### Overview of maximum atomic spin moments in crystals of space group I-4m2

The table lists the maximum atomic spin moments of 7 crystals of space group I-4m2, calculated with optB88-vdW in VASP. A prior relaxation with PBEsol provided the crystal structures for these calculations. Unlike the other columns, the mean atomic mass comes directly from the formula, not from the calculations.

```json
[
  {"crystal": "MnCrB2", "mean atomic mass (u)": 32, "max. spin moment of an atom (μB)": 1.5},
  {"crystal": "VSbO4", "mean atomic mass (u)": 39, "max. spin moment of an atom (μB)": 1.6},
  {"crystal": "NbVO4", "mean atomic mass (u)": 35, "max. spin moment of an atom (μB)": 1.7},
  {"crystal": "BaNbMnP2", "mean atomic mass (u)": 69, "max. spin moment of an atom (μB)": 2.2},
  {"crystal": "BaNbMnAs2", "mean atomic mass (u)": 87, "max. spin moment of an atom (μB)": 2.6},
  {"crystal": "BaNbMnSb2", "mean atomic mass (u)": 106, "max. spin moment of an atom (μB)": 3.0},
  {"crystal": "BaNbMnBi2", "mean atomic mass (u)": 141, "max. spin moment of an atom (μB)": 3.1}
]
```

The largest maximum atomic spin moment in the table belongs to BaNbMnBi2 (3.1 μB), the smallest to MnCrB2 (1.5 μB). Where the mean atomic mass is higher, the maximum atomic spin moment is usually larger too. VSbO4 has a higher mean atomic mass than NbVO4 (39 u against 35 u), yet its maximum atomic spin moment is smaller: 1.6 μB against 1.7 μB. In the series BaNbMnP2 2.2 μB, BaNbMnAs2 2.6 μB, BaNbMnSb2 3.0 μB, BaNbMnBi2 3.1 μB, one element moves down its group, and the maximum atomic spin moment rises at each step. Averaged over the 4 crystals that contain barium, the maximum atomic spin moment is 2.7 μB, compared with 1.6 μB for the rest.